# Films that contain fluorine, calculated electron affinity and band gap

For 6 films that contain fluorine, the table lists electron affinity and band gap as calculated at the HSE06 level in the unnamed code. All structures used here had first been relaxed with r2SCAN.

```
crystal         crystal structure    film  electron affinity (eV)  band gap (eV)
BaAlGeF(101)               P4/nmm  11.6 Å                   2.038          0.211
ThNa2F6(10-10)              P-62m  10.4 Å                   0.881          8.559
MoBiF6(10-10)                 R-3   4.9 Å                   3.176          3.161
LiCoF4(010)                P2_1/c   7.2 Å                   6.619          3.701
MnNiF6(11-20)                 R-3   4.9 Å                   7.623          2.238
Li2VO2F(110)                 C2/m   7.9 Å                   1.973          1.839
```

At the top end of band gap is ThNa2F6(10-10) with 8.559 eV. At the bottom end is BaAlGeF(101) with 0.211 eV. There is no evident tendency linking electron affinity and band gap among these entries.